Table entries give the density, formation energy and Fermi velocity for 11 crystals that contain titanium. These values come from LDA calculations carried out in VASP. Unlike the other columns, the mean atomic mass comes from the formula alone.

\begin{tabular}{lrrrrr}
\hline
crystal & structure & density (g/cm³) & formation energy (eV/atom) & mean atomic mass (u) & mean Fermi velocity (×10⁵ m/s) \\
\hline
TiAl2Rh & P3m1 & 5.73 & -0.390 & 51.2 & 2.1 \\
ZrTiNi2 & Heusler & 7.54 & -0.347 & 64.1 & 3.2 \\
ZrTiIrMo & F-43m & 11.23 & -0.562 & 106.8 & 3.7 \\
TiS & WC type & 4.73 & -1.772 & 40.0 & 2.3 \\
La2ScTi & Pmm2 & 6.19 & 0.275 & 92.7 & 1.7 \\
HfTiSi2 & Cmmm & 7.69 & -0.562 & 70.6 & 4.3 \\
HfTiN2 & P-6m2 & 10.40 & -2.093 & 63.6 & 5.3 \\
TiCu & Pmma & 7.01 & -0.093 & 55.7 & 2.9 \\
TiMo & Cmme & 7.76 & -0.039 & 71.9 & 3.0 \\
TiO & NiAs type & 5.79 & -2.929 & 31.9 & 2.1 \\
TiNi2B & Heusler & 7.32 & -0.216 & 44.0 & 2.6 \\
\hline
\end{tabular}

A higher Fermi velocity usually goes together with a higher density in this table. TiS and La2ScTi run against this tendency. TiS has the higher Fermi velocity (2.3 ×10⁵ m/s against 1.7 ×10⁵ m/s), yet its density is lower (4.73 g/cm³ against 6.19 g/cm³).